Crystals of four elements: calculated volume per atom, maximum zone-centre phonon frequency without LO shift and minimum optical phonon frequency

Below are volume per atom, maximum zone-centre phonon frequency without LO shift and minimum optical phonon frequency for 14 crystals of four elements. All numbers come from MACE-MPA-0 calculations run in MACE 0.3.16.

| crystal | volume per atom (Å³) | max. phonon at Γ, no LO shift (cm⁻¹) | min. optical phonon at Γ (cm⁻¹) |
|---|---|---|---|
| NaP2HO6 (R32) | 7.5 | 1201.3 | −1100.61 |
| Nb4WC2N3 (P-6m2) | 10.9 | 603.0 | 71.16 |
| HfTi2VO8 (Pmmm) | 11.2 | 782.5 | −167.44 |
| HfZn4SiO8 (I-4) | 12.9 | 791.7 | 72.08 |
| LiScPb2O6 (P-31m) | 13.1 | 586.2 | 45.06 |
| Ni3RuSiGe3 (Pm) | 13.7 | 317.8 | 100.82 |
| Na2NbCuO4 (P-6m2) | 13.8 | 765.0 | −54.04 |
| BaCaHf2O6 (Imm2) | 14.0 | 763.6 | −58.29 |
| ZrSn2Pb3O9 (P-3m1) | 14.3 | 762.8 | −130.56 |
| Ti4AlCdC2 (P-6m2) | 14.5 | 533.6 | 59.02 |
| BaSrSb2O6 (Cm) | 15.4 | 601.6 | 49.30 |
| CsNaNiF6 (F-43m) | 17.5 | 520.0 | −93.67 |
| K2LaLuS4 (C2/m) | 27.2 | 259.3 | 75.53 |
| CdSnPb2Se4 (R3m) | 27.8 | 164.9 | 37.76 |

Of all entries, CdSnPb2Se4 has the largest volume per atom (27.8 Å³) and NaP2HO6 the smallest (7.5 Å³). Sorting by volume per atom puts the crystals roughly, but not strictly, in order of falling maximum zone-centre phonon frequency without LO shift.

BaSrSb2O6 and Ni3RuSiGe3 go against this: BaSrSb2O6 has the larger volume per atom (15.4 Å³ against 13.7 Å³), yet its maximum zone-centre phonon frequency without LO shift is higher, 601.6 cm⁻¹ against 317.8 cm⁻¹. A further exception: Na2NbCuO4 has the larger volume per atom (13.8 Å³ against 10.9 Å³ for Nb4WC2N3), but its maximum zone-centre phonon frequency without LO shift (765.0 cm⁻¹) is higher than the 603.0 cm⁻¹ of Nb4WC2N3. Similar volume per atom, different maximum zone-centre phonon frequency without LO shift: Ni3RuSiGe3 has 13.7 Å³ and 317.8 cm⁻¹, Na2NbCuO4 has 13.8 Å³ and 765.0 cm⁻¹.

In the phonon table, a negative frequency stands for an imaginary one. Any such entry means the structure is not stable in this form.